We calculated the minimum direct gaps of 11 crystals of space group Cm using LDA as implemented in GPAW. The table below collects the values. The atomic positions and cells came from an earlier relaxation with PBEsol. Unlike the other columns, the mean atomic mass required no calculation beyond the formula.

| crystal | minimum direct gap (eV) | mean atomic mass (u) |
|---|---|---|
| Pb4TeSe2S | 0.3 | 143.3 |
| Bi3SbTe4Se2 | 0.3 | 141.7 |
| Cd5PbTeSe5 | 1.1 | 107.6 |
| Cd7HgS8 | 0.7 | 77.7 |
| AlGa2InSe6 | 0.5 | 75.5 |
| Sn4Se3S5 | 0.4 | 72.7 |
| Ga3AsP2 | 1.2 | 57.7 |
| Al3SbAsP | 0.8 | 51.4 |
| MgZn2CdS4 | 1.8 | 49.5 |
| AlGa2InS6 | 1.3 | 47.4 |
| MgZn2O3 | 1.5 | 33.8 |

For the 5 crystals that contain selenium, the average minimum direct gap was 0.5 eV. The remaining crystals averaged 1.2 eV. Where the minimum direct gap was larger, the mean atomic mass was usually lower. The tendency did not hold for Cd5PbTeSe5 and Sn4Se3S5. Although Cd5PbTeSe5 had the larger minimum direct gap, 1.1 eV against 0.4 eV, its mean atomic mass was higher (107.6 u against 72.7 u).